### Computed shear modulus and mean nearest-neighbour distance in crystals that contain gallium

The table below lists the shear modulus and mean nearest-neighbour distance of 19 crystals that contain gallium, which I calculated with MACE-MPA-0 in MACE 0.3.16.

```
crystal       structure  shear modulus (GPa)  mean nearest-neighbour distance (Å)
AlGa4As5           Imm2                33.74                                 2.48
AlGa7Pt4          P-43m                18.02                                 2.59
Sc2GaInO6         P-6m2                62.86                                 2.06
GaFe5              Cmmm                76.19                                 2.49
GaIn3BiAs3         Amm2                14.53                                 2.68
Ga2In3AsN4          R3m                41.24                                 2.14
NbGaCo2          P4/mmm                69.41                                 2.54
TaGaGeC            P3m1                21.13                                 2.22
AlGaIn2N4         P-42m                63.23                                 1.99
AlGaInP3           Imm2                39.67                                 2.43
GaPO4               I-4                20.72                                 1.60
AlGaAg2O4         P-3m1                61.74                                 2.02
Ti3Al2Ga           P2/m                70.83                                 2.80
Ga2AgAsSe2        I-4m2                17.67                                 2.52
Al2Ga2Cu7         P-6m2                41.06                                 2.44
LiGaO2           P4/mmm               116.18                                 1.94
AlGa2InAs2N2         Pc                33.26                                 2.11
GaCuBSe4            I-4                21.02                                 2.20
Sc3ZrGaIn          P3m1                40.24                                 2.93
```

A plot of mean nearest-neighbour distance against shear modulus for these crystals would show no clear trend. The mean nearest-neighbour distance ranges from 1.60 Å for GaPO4 up to 2.93 Å for Sc3ZrGaIn.